**Computed maximum atomic spin moments for a set of crystals of three elements**

The following table reports calculated maximum atomic spin moments for 18 crystals of three elements, obtained with revPBE in SIESTA. Prior to these calculations, the crystal structures were relaxed with PBE. The mean atomic mass listed in the table is not a calculated quantity but follows directly from the chemical formula.

```
crystal             max. spin moment of an atom (μB)  mean atomic mass (u)
Fe3Ni2Pt (C2/m)                                2.831                    80
Fe7Co6Ni (P2/m)                                2.803                    57
CaMnTe2 (C2/m)                                 4.546                    88
K3CrF7 (P4/mbm)                                1.850                    27
Li3FeF6 (R-3)                                  4.134                    19
Sr2RuO4 (I4/mmm)                               0.243                    49
Ta2Fe4O9 (P-3c1)                               3.609                    49
KMnS2 (C2/c)                                   1.792                    40
Fe4BiP (P4mm)                                  2.704                    77
MnRh2Sn (Heusler)                              4.000                    95
Mn2AlSb (P2_1)                                 2.503                    65
Co3Ni2Ru5 (Cmmm)                               1.108                    80
NiBiO3 (R3c)                                   0.671                    63
Fe5Pt2Ru (Cmmm)                                2.828                    96
Co3Ni2Pd5 (Cmmm)                               2.007                    83
Na2MnCl4 (Pbam)                                4.658                    35
CaFe2S4 (I4_1/amd)                             1.463                    40
Li3CoF6 (R-3)                                  3.108                    19
```

The largest maximum atomic spin moment in the table belongs to Na2MnCl4 (4.658 μB) and the smallest maximum atomic spin moment to Sr2RuO4 (0.243 μB). We find no evident connection between the mean atomic mass and the maximum atomic spin moment for this set of crystals. Separating the 3 crystals that contain ruthenium from the rest gives mean values of the maximum atomic spin moment of 1.393 μB and 2.845 μB, respectively.